## Films that contain silicon: band gap and ionisation energy

Calculated data: band gap and ionisation energy of 10 films that contain silicon. Method: revTPSS. Program: VASP. The calculations use structures relaxed beforehand with PBE.

```
crystal	crystal structure	film	band gap (eV)	ionisation energy (eV)
Si3Sn(10-10)	P-3m1	7.0 Å, H-capped	0.58	4.455
Si5Se2O8(0001)	–	9 Å, Se at the surface	2.64	6.564
Si3Ge(001)	Cmcm	7.8 Å, H-capped	1.23	4.766
Si5Sn(11-20)	P3m1	8.0 Å, H-capped	1.19	4.777
TiPtSi(110)	half-Heusler	10.4 Å	0.18	4.161
TiSiO4(100)	Cmmm	9.5 Å	0.76	7.504
SiGe(110)	zinc blende	7.9 Å, H-capped	1.25	4.683
SiGeO4(110)	C222_1	15.2 Å	4.15	8.311
Si5Ge(11-20)	P3m1	7.8 Å, H-capped	1.23	4.793
SiO2(0001)	–	9 Å, O at the surface	3.85	8.440
```

SiGeO4(110) has the largest band gap in the table, 4.15 eV. TiPtSi(110) has the smallest band gap, 0.18 eV. There is a tendency here. Crystals with a larger band gap usually have a higher ionisation energy. An example that breaks the trend is SiGe(110), whose band gap of 1.25 eV is larger than the 0.76 eV of TiSiO4(100), but whose ionisation energy of 4.683 eV is lower than the 7.504 eV of TiSiO4(100). Split the table by whether the crystals contain oxygen. The 4 that do have a mean band gap of 2.85 eV. The others average 0.94 eV.